The table lists minimum direct gap and surface energy for 14 films with (11-20) faces that contain nitrogen, all calculated with PBE in Quantum ESPRESSO 7.5.

```
crystal         crystal structure    film  minimum direct gap (eV)  surface energy (J/m²)
B2PN(11-20)                   R3m   5.8 Å                     1.19                 −0.125
Sc3AlN4(11-20)               R-3m   7.8 Å                     0.32                  2.645
GaInAsN(11-20)               P3m1   7.6 Å                     0.54                  0.425
AlBN2(11-20)                 P3m1   7.2 Å                     2.47                  0.937
Ga3AlN4(11-20)               P3m1   8.0 Å                     1.79                  1.764
HfAlN2F(11-20)              P-6m2  10.0 Å                     0.51                  1.000
YAlN2(11-20)                  R3m   6.8 Å                     1.43                  0.789
GaBPN(11-20)                  R3m   6.4 Å                     1.26                  1.197
Li4IN(11-20)                 R-3m   3.9 Å                     1.37                  0.136
SrMg2N2(11-20)              P-3m1   7.3 Å                     0.67                  1.278
AlGaAsN(11-20)                R3m   7.1 Å                     0.79                  0.061
BN(11-20)                wurtzite   7.7 Å                     4.25                  2.189
CdGeN2(11-20)                 R3m   6.7 Å                     0.49                  0.555
GaInN2(11-20)                 R3m   5.1 Å                     0.63                  1.346
```

Range of minimum direct gap: from 0.32 eV for Sc3AlN4(11-20) up to 4.25 eV for BN(11-20). Between the surface energy and the minimum direct gap there is no clear connection in this set. Mean minimum direct gap: 2.29 eV for the 4 crystals that contain boron, 0.85 eV for the rest.